The values in the table are not measured but calculated: density and mean nearest-neighbour distance for 12 crystals of space group P-62m, obtained with SevenNet-0 in SevenNet 0.13.0. The mean atomic mass is taken from the formula, not computed in the calculations.

| crystal | density (g/cm³) | mean nearest-neighbour distance (Å) | mean atomic mass (u) |
|---|---|---|---|
| Ta9Co2S6 | 10.5 | 2.462 | 114 |
| K2LiF6 | 2.5 | 2.375 | 22 |
| Pd6Si2Ge | 9.5 | 2.489 | 85 |
| Pt2Ge | 16.1 | 2.526 | 154 |
| Mg10ZnPb | 3.1 | 3.112 | 43 |
| TiReGe | 11.3 | 2.576 | 102 |
| K5NaS3 | 1.7 | 2.993 | 35 |
| NdCdPd | 8.5 | 2.945 | 121 |
| HfCoB | 11.6 | 2.331 | 83 |
| MnPdAs | 8.1 | 2.589 | 79 |
| Lu5Sc3Te | 7.8 | 3.154 | 126 |
| Ca3Ag3As2P | 5.4 | 2.820 | 69 |

Looking down the density column, the largest value belongs to Pt2Ge (16.1 g/cm³) and the smallest to K5NaS3 (1.7 g/cm³). On the whole, a higher mean atomic mass goes with a higher density in this table. A case that runs against it is Lu5Sc3Te, whose mean atomic mass of 126 u exceeds the 83 u of HfCoB, while its density of 7.8 g/cm³ is lower than the value for HfCoB, 11.6 g/cm³. The volume per atom of Lu5Sc3Te is 26.951 Å³, compared with 11.815 Å³ for HfCoB. This difference outweighs the heavier atoms of Lu5Sc3Te, and it explains why Lu5Sc3Te is the less dense crystal.